Calculated surface energy, net spin moment per atom and work function for films with (11-20) faces that contain palladium

This table holds calculated surface energy, net spin moment per atom and work function for 6 films with (11-20) faces that contain palladium. The method was PBE, run in VASP 6.6.1.

| crystal | crystal structure | film | surface energy (J/m²) | net moment per atom (μB) | work function (eV) |
|---|---|---|---|---|---|
| NiPd(11-20) | WC type | 6.8 Å | 1.543 | 0.5 | 4.567 |
| FePd(11-20) | WC type | 6.8 Å | 1.574 | 1.7 | 4.394 |
| CoPd(11-20) | R-3m | 5.4 Å | 1.657 | 1.1 | 4.536 |
| CoNiPd(11-20) | P3m1 | 6.6 Å | 1.744 | 1.0 | 4.522 |
| Ni2Pd(11-20) | P-3m1 | 5.3 Å | 1.793 | 0.6 | 4.617 |
| Co2Pd(11-20) | CdI2 type | 6.6 Å | 1.816 | 1.3 | 4.527 |

On the whole, a crystal with a larger net spin moment per atom has a smaller work function. This is a tendency, not a law. CoPd(11-20) is an exception. Its net spin moment per atom is larger than that of CoNiPd(11-20) (1.1 μB against 1.0 μB). Yet its work function is larger: 4.536 eV against 4.522 eV. 3 crystals in the table contain nickel. Their mean net spin moment per atom is 0.7 μB. The rest average 1.4 μB. The largest net spin moment per atom belongs to FePd(11-20), with 1.7 μB. The smallest net spin moment per atom belongs to NiPd(11-20), with 0.5 μB.